Crystals of space group P1: longitudinal speed of sound and lattice parameter b

Listed here are 8 crystals of space group P1 with their longitudinal speed of sound and lattice parameter b, calculated with PBE in the unnamed code.

```
crystal,longitudinal speed of sound (km/s),b (Å)
Al5InSbAs3P2,5.5,7.08
Ca2Al7GaO14,7.5,7.89
AlGa5Sb2As4,4.5,7.22
Si3GeN4O2,8.4,5.32
SiGeSnO6,3.9,5.28
TiSi2GeN4O2,7.5,5.51
Ga4Te5S,2.9,7.34
Ga7Sb3As3P,4.4,7.23
```

We find no clear link between the longitudinal speed of sound and the lattice parameter b here. The longitudinal speed of sound is highest for Si3GeN4O2 and lowest for Ga4Te5S. Some of these crystals exist only on paper. The calculations do not show whether all of them can be made.